The table below listed the volume per atom, maximum zone-centre phonon frequency without LO shift and bulk modulus of 8 crystals of space group P6_3mc, all calculated with PET-MAD-S 1.6 in UPET 0.3.1.

```
crystal	volume per atom (Å³)	max. phonon at Γ, no LO shift (cm⁻¹)	bulk modulus (GPa)
MoSiC2	11.536	764	213.35
TiGeC2	12.587	723	161.16
NbMoCN	10.758	645	272.20
SiGe	21.407	412	77.86
MgZnSe2	24.525	335	52.87
MgAuAs	19.395	221	76.67
K6HgTe4	40.153	145	15.08
KSnBi	38.477	142	19.83
```

As a rule, though not without exceptions, the crystals with the higher bulk modulus were those with the smaller volume per atom. One exception was SiGe. Its bulk modulus of 77.86 GPa was higher than the 76.67 GPa of MgAuAs, but its volume per atom of 21.407 Å³ was larger than the 19.395 Å³ of MgAuAs. The volume per atom was largest for K6HgTe4 and smallest for NbMoCN, with values of 40.153 Å³ and 10.758 Å³.